# The transverse speed of sound, shear modulus and elastic constant C11 of crystals of four elements

The following table holds results for 9 crystals of four elements, namely their transverse speed of sound, shear modulus and elastic constant C11. These were computed with SevenNet-0 in SevenNet.

| crystal | structure | transverse speed of sound (km/s) | shear modulus (GPa) | C11 (GPa) |
|---|---|---|---|---|
| Zr4Hf2CN5 | P3m1 | 3.42 | 106.01 | 395.22 |
| BaHf2SnO6 | P4/mmm | 3.19 | 82.42 | 307.43 |
| Sr2TiMnO6 | Fm-3m | 3.94 | 81.54 | 232.26 |
| Ti3Co3Si2Ge | P-6 | 2.86 | 51.25 | 219.85 |
| Mg2Ti3GaO8 | R-3m | 3.57 | 53.00 | 210.82 |
| AlAgRhRu | F-43m | 1.15 | 12.33 | 174.51 |
| ScInCu2O4 | P-3m1 | 2.48 | 32.94 | 172.34 |
| GaIn4AsP4 | R3m | 2.26 | 23.93 | 90.29 |
| ZnCd4Te4Se | R3m | 1.37 | 10.26 | 49.66 |

Across most of the table, the crystals with a higher elastic constant C11 are also the ones with a higher shear modulus. One exception is Ti3Co3Si2Ge compared with Mg2Ti3GaO8: its elastic constant C11 is higher, 219.85 GPa against 210.82 GPa, but its shear modulus of 51.25 GPa is lower than the 53.00 GPa of Mg2Ti3GaO8. Of the crystals in the table, Zr4Hf2CN5 has the highest elastic constant C11, at 395.22 GPa, and ZnCd4Te4Se has the lowest, at 49.66 GPa.

Whether each of these crystals can be made is not something these calculations show, and some exist only on paper.